Maximum atomic spin moment and formation energy across crystals of space group C2/m

Below are calculated values of the maximum atomic spin moment and formation energy for 8 crystals of space group C2/m. The method throughout was PBE+U, run in VASP.

| crystal | max. spin moment of an atom (μB) | formation energy (eV/atom) |
|---|---|---|
| K2Ta6VO18 | 0.98 | -3.171 |
| Rb2Ta4Ni2O13 | 1.80 | -2.808 |
| Ba2NiB2O6 | 1.82 | -2.796 |
| CrCo4SbO8 | 2.92 | -1.694 |
| RbCoMo2O8 | 3.14 | -1.948 |
| Sr2FeAs2O8 | 3.75 | -2.367 |
| Mn2Co3NiO6 | 4.06 | -1.325 |
| Ca12GdAl14 | 7.07 | -0.259 |

Of the crystals listed, Ca12GdAl14 has the highest formation energy, at -0.259 eV/atom, whilst K2Ta6VO18 has the lowest, at -3.171 eV/atom. Formation energy and maximum atomic spin moment broadly go together here: a higher formation energy usually comes with a larger maximum atomic spin moment. CrCo4SbO8 goes against this: its formation energy is higher than that of Sr2FeAs2O8 (-1.694 eV/atom against -2.367 eV/atom), yet its maximum atomic spin moment is smaller (2.92 μB against 3.75 μB). Not all of these crystals need exist outside calculations. Some are purely hypothetical, and these results say nothing about whether they can be made.